Point defects in crystals that contain nickel: change in volume per atom and distance to the site's neighbours

For this exercise we computed the change in volume per atom and distance to the site's neighbours of 15 point defects in crystals that contain nickel with PET-OMat-S, using UPET, and collected the results in the following table.

```
crystal,crystal structure,defect,change in volume (%),mean distance to neighbours (Å)
Fe3NiB2,Cmcm,"Ag-doped, cell of 24 atoms",3.5,2.58
NiPdSi2,Pmn2_1,"Co-doped, cell of 32 atoms",-1.7,2.52
CaNi4Si2Pb,P-6m2,"Pt-doped, cell of 32 atoms",1.5,2.59
VCoNiSi3,R3m,25% Ru,2.6,2.42
MnFeNi6,P4/mmm,"8.33% Li, −2% biaxial strain in the (001) plane",0.1,2.50
Co2NiRuSi8,P4/mmm,"Au-doped, cell of 24 atoms",3.3,2.55
Ni3TeO6,R3,"Li-doped, cell of 40 atoms",-0.4,2.17
KNi2Se2,I4/mmm,"Mn-doped, cell of 25 atoms",1.5,2.45
Ti2Ni,antifluorite,"Pt-doped, cell of 24 atoms",1.8,2.63
Fe6Co2Ni3Pt,Amm2,16.7% Ru,1.6,2.58
LaNi5,P6/mmm,6.67% Zn,1.4,2.49
NiPt3SiGe3,Pm,16.7% Pd,-0.1,2.74
FeCoNi,P3m1,"Zn-doped, cell of 27 atoms",-2.1,2.51
Zr2CoNiSi4,Pm,12.5% Hf,-0.2,3.03
Co2NiSi6,P-3m1,25% Mn,1.4,2.37
```

For this set of crystals, the change in volume per atom neither rises nor falls in any recognisable way with the distance to the site's neighbours. In distance to the site's neighbours, Co-doped NiPdSi2 and LaNi5 with 6.67% Zn hardly differ (2.52 Å against 2.49 Å). In change in volume per atom, however, they do: -1.7 % for Co-doped NiPdSi2, 1.4 % for LaNi5 with 6.67% Zn. The change in volume per atom is largest for Ag-doped Fe3NiB2, at 3.5 %, and smallest for Zn-doped FeCoNi, at -2.1 %.